**Point defects in crystals that contain oxygen: maximum atomic spin moment and maximum gap near the Fermi level**

Calculations with GPAW at the LDA level furnish the maximum atomic spin moment and maximum gap near the Fermi level of the 14 point defects in crystals that contain oxygen collected in the following table. Structural relaxation had been carried out in advance with r2SCAN.

| crystal | crystal structure | defect | max. spin moment of an atom (μB) | max. gap near the Fermi level (eV) |
|---|---|---|---|---|
| Ta2O5 | C2/c | 10% N | 0.249 | 2.132 |
| ZrO2 | Pca2_1 | 25% Cd | 0.322 | 3.358 |
| ZnGa2O4 | spinel | Zn vacancy, cell of 27 atoms | 0.275 | 2.355 |
| ZrTiPb2O6 | Pmm2 | 16.7% F | 0.681 | 2.371 |
| Al2O3 | R3m | Pb-doped, cell of 35 atoms | 0.232 | 2.151 |
| BeO | wurtzite | far pair of P dopants, cell of 32 atoms | 0.000 | 4.040 |
| SiO2 | I-42d | Bi-doped, cell of 48 atoms | 0.134 | 3.982 |
| K2CO3 | C2/c | 25% B | 0.186 | 3.520 |
| TiO2 | Pbcn | 25% Ga | 0.243 | 2.012 |
| ZnO | zinc blende | As-doped, cell of 32 atoms | 0.193 | 0.462 |
| In2CdO4 | spinel | Cd vacancy, cell of 27 atoms | 0.272 | 0.930 |
| LiTaO3 | R3c | Ba-doped, cell of 40 atoms | 0.365 | 2.584 |
| Sn2SeO3 | R-3m | P-doped, cell of 24 atoms | 0.246 | 0.859 |
| CdSb2O6 | P-31m | Mo-doped, cell of 27 atoms | 0.607 | 1.875 |

The maximum atomic spin moment ranges from 0.000 μB for BeO (far pair of P dopants) to 0.681 μB for ZrTiPb2O6 with 16.7% F. One looks in vain here for a systematic link between the maximum atomic spin moment and the maximum gap near the Fermi level.